## Crystals that contain indium: calculated densities of states near the Fermi level

For 12 crystals that contain indium, the densities of states near the Fermi level were calculated with r2SCAN+D3(BJ) in VASP 6.6.1 and are given in the table. The crystal structures had been relaxed beforehand with a different method, PBE. The mean atomic mass follows from the chemical formula alone.

\begin{tabular}{lrrr}
\hline
crystal & structure & DOS within 0.2 eV of the Fermi level (states/eV per atom) & mean atomic mass (u) \\
\hline
In3Sb2P & I4/mmm & 0.567 & 103.16 \\
AlIn3AsP3 & Pmmm & 0.498 & 67.41 \\
InTlSeS & P4/mmm & 0.473 & 107.56 \\
BaIn4Si3 & P4/mmm & 0.421 & 85.11 \\
In2SbAs3 & P-6m2 & 0.416 & 96.03 \\
InCu & CsCl type & 0.375 & 89.18 \\
In2SbN & P3m1 & 0.306 & 91.35 \\
InBi & P4/nmm & 0.267 & 161.90 \\
GaInSbP & P3m1 & 0.132 & 84.32 \\
GaInBi2 & R3m & 0.105 & 150.63 \\
In3AsPN & P3m1 & 0.104 & 77.39 \\
Ga3InSb2P2 & Pm & 0.030 & 78.68 \\
\hline
\end{tabular}

In this set, the mean atomic mass does not follow the density of states near the Fermi level in any clear way. Among these crystals, the density of states near the Fermi level is highest for In3Sb2P (0.567 states/eV per atom) and lowest for Ga3InSb2P2 (0.030 states/eV per atom). Although GaInBi2 and In3AsPN are close in density of states near the Fermi level (0.105 states/eV per atom against 0.104 states/eV per atom), their mean atomic masses are 150.63 u and 77.39 u.